VASP calculations with PBE supplied the formation energy and lattice parameter a of the 14 crystals of space group P4/mcc that contain arsenic tabulated below. The mean atomic mass is not a calculated result. It follows from the chemical formula.

| crystal | mean atomic mass (u) | formation energy (eV/atom) | a (Å) |
|---|---|---|---|
| Nb4MnAs | 83.6 | -0.19 | 6.24 |
| Hf4MnAs | 140.6 | -0.42 | 6.37 |
| V4CuAs | 57.0 | 0.00 | 5.74 |
| V4CoAs | 56.3 | -0.17 | 5.76 |
| Ho4FeAs | 131.7 | -0.41 | 6.89 |
| Ti4MnAs | 53.6 | -0.37 | 5.97 |
| V4PdAs | 64.2 | -0.06 | 5.83 |
| Ta4NiAs | 142.9 | -0.27 | 6.24 |
| V4NiAs | 56.2 | -0.13 | 5.77 |
| Zr4MnAs | 82.5 | -0.44 | 6.50 |
| Er4NiAs | 133.8 | -0.56 | 6.84 |
| Zr4CoAs | 83.1 | -0.57 | 6.49 |
| Nd4NiAs | 118.4 | -0.47 | 7.05 |
| Ti4CrAs | 53.1 | -0.26 | 6.04 |

The lattice parameter a ranges from 5.74 Å for V4CuAs to 7.05 Å for Nd4NiAs. The formation energy and the lattice parameter a mostly move in opposite directions in this table. Compared with Zr4CoAs, Ho4FeAs has a higher formation energy, -0.41 eV/atom against -0.57 eV/atom. Even so, its lattice parameter a of 6.89 Å is larger than that of Zr4CoAs, 6.49 Å. Down one group of the periodic table, with only one element changed, the lattice parameter a does not change in one direction: Ti4MnAs 5.97 Å, Zr4MnAs 6.50 Å, Hf4MnAs 6.37 Å.